# Calculated minimum direct gap, surface energy and ionisation energy of films with (010) faces

What follows is a table of 12 films with (010) faces with their minimum direct gap, surface energy and ionisation energy, each value calculated with PBE in CP2K.

```
crystal         crystal structure    film  minimum direct gap (eV)  surface energy (J/m²)  ionisation energy (eV)
Li2TaNbO6(010)               Amm2  10.0 Å                     2.93                    0.2                     7.7
Ge5Te4S(010)                   Cm   6.2 Å                     0.74                    0.3                     4.9
In3Sb2As(010)                Imm2  13.5 Å                     0.23                    0.3                     4.5
AlGaInAs3(010)               Imm2   8.3 Å                     1.12                    0.5                     5.0
HfTiO4(010)                  P2/c  11.2 Å                     3.27                    0.9                     7.7
Sc2GaN3(010)                 Immm   8.9 Å                     1.07                    0.9                     4.1
SiGeO4(010)                  Cmmm  15.5 Å                     2.03                    0.9                     7.7
ScAl2InO6(010)             P2_1/c   7.7 Å                     1.61                    1.0                     5.9
MgZn3O4(010)                   Cm   4.9 Å                     1.88                    1.1                     5.9
Sc5InN6(010)                 Cmmm   6.8 Å                     0.84                    1.2                     3.8
Ti2N2O(010)                Cmc2_1   6.1 Å                     2.12                    1.3                     4.8
Ge2N2O(010)                Cmc2_1   5.8 Å                     1.47                    1.4                     6.3
```

The minimum direct gap follows the ionisation energy fairly well, in the sense that crystals whose ionisation energy is higher mostly have a larger minimum direct gap too. An example that does not follow the pattern is Ge2N2O(010), whose ionisation energy of 6.3 eV exceeds the 4.8 eV of Ti2N2O(010), while the minimum direct gap of Ge2N2O(010) (1.47 eV) is smaller than that of Ti2N2O(010) (2.12 eV).